## Crystals of two elements: computed elastic constant C13, elastic constant C11 and minimum direct gap

We calculate the elastic constant C13, elastic constant C11 and minimum direct gap of 15 crystals of two elements with PBE, using the unnamed code, and collect the results in the table below.

```
crystal  structure  C13 (GPa)  C11 (GPa)  minimum direct gap (eV)
HfSe2        I-42d        6.4         13                    2.259
SnO2        P3_221       10.3         20                    1.934
Na2Te     P6_3/mmc       10.8         35                    0.961
SnSe2        I-42d       10.9         18                    1.308
CdTe      wurtzite       22.4         53                    0.615
AlSb      wurtzite       22.9         91                    0.951
GeO2        P3_221       23.8         59                    3.295
GeC           R-3m       29.1        358                    1.576
CdS       wurtzite       37.2         78                    1.113
AlP       wurtzite       41.0        150                    2.352
Si3Ge        P-4m2       51.3        168                    0.677
BN        wurtzite       57.9        923                    8.235
HfO2      P4_2/nmc       59.8        353                    4.734
Al2O3          R-3       67.1        439                    5.677
HfO2        rutile      139.8        261                    3.902
```

The largest value of the elastic constant C11 belongs to BN (923 GPa) and the smallest to HfSe2 (13 GPa). Sorting by elastic constant C13, we find that the elastic constant C11 mostly rises along with it. A case that does not fit is the comparison of Si3Ge (elastic constant C13 51.3 GPa, elastic constant C11 168 GPa) with GeC (elastic constant C13 29.1 GPa, elastic constant C11 358 GPa), where the higher elastic constant C13 is accompanied by a lower elastic constant C11.